### Calculated change in volume per atom and distance to the site's neighbours for point defects in crystals that contain tellurium

Here are 14 point defects in crystals that contain tellurium, and for each one we've got the change in volume per atom and distance to the site's neighbours, computed with PBEsol using VASP.

```
crystal,crystal structure,defect,change in volume (%),mean distance to neighbours (Å)
HgZnTe2,P6_3mc,6.25% P,-2.811,2.3775
Zn2Be3Cd2Te7,R3m,14.3% As,-3.828,2.4265
MgHgTeSe,R3m,"Cu-doped, cell of 28 atoms",-2.995,2.4603
BeTe,wurtzite,5.56% Bi,0.174,2.4745
Cd4TeS3,P3m1,"As-doped, cell of 32 atoms",0.259,2.5415
Zn3Te2S,P3m1,16.7% Sb,1.492,2.5760
Al7Te10,R32,"Zn-doped, cell of 34 atoms",-0.207,2.6133
Zn3CdTe2Se2,Pm,"Ga-doped, cell of 32 atoms",1.144,2.6614
Zn3HgTe4,Amm2,25% Sb,-1.247,2.6616
In2Hg5Te8,I-4m2,"Ga-doped, cell of 30 atoms",-0.346,2.6694
ZnCu2GeTe4,I-42m,"Au-doped, cell of 32 atoms",0.117,2.6807
Cd2HgTe3,I-4m2,"Bi-doped, cell of 30 atoms",0.273,2.8112
RuTe2,Pa-3,"Sb-doped, cell of 24 atoms",5.435,2.9315
KLiTe,P4/nmm,"Cd-doped, +1.5% biaxial strain in the (001) plane, cell of 24 atoms",1.909,3.0055
```

Cd-doped KLiTe has the largest distance to the site's neighbours here, 3.0055 Å. At the other end is HgZnTe2 with 6.25% P, with 2.3775 Å. There's a general trend here: the larger the change in volume per atom, the larger the distance to the site's neighbours, more or less. One exception is Zn3Te2S with 16.7% Sb against Au-doped ZnCu2GeTe4: Zn3Te2S with 16.7% Sb has the larger change in volume per atom (1.492 % versus 0.117 %), but its distance to the site's neighbours is smaller, 2.5760 Å versus 2.6807 Å. BeTe with 5.56% Bi and Zn3HgTe4 with 25% Sb don't follow it either: BeTe with 5.56% Bi has the larger change in volume per atom, 0.174 % to -1.247 % for Zn3HgTe4 with 25% Sb, but a distance to the site's neighbours of 2.4745 Å, which is smaller than the 2.6616 Å of Zn3HgTe4 with 25% Sb.